# Calculated volumes per atom of crystals of two elements

For 10 crystals of two elements we compute the volumes per atom with PBE, using VASP, and collect the results in the table below. We derive the mean atomic mass from the formula alone, not from the calculations.

```
crystal,structure,volume per atom (Å³),mean atomic mass (u)
CrC2,P6_3/mmc,7.2,25.34
IrO,zinc blende,13.6,104.11
RuS2,P6/mmm,14.5,55.06
Si4C,I4_1/a,15.9,24.87
Ta2Ag,R-3m,18.2,156.59
Mo3Si,F-43m,18.6,78.98
Al4Cl,I4/mmm,20.3,28.68
Hf7S,P-6m2,21.1,160.19
GeSe5,R3m,25.8,77.91
KC,Immm,26.8,25.55
```

The mean atomic mass does not follow the volume per atom in any evident way here. The volume per atom spans a range from 7.2 Å³ for CrC2 to 26.8 Å³ for KC.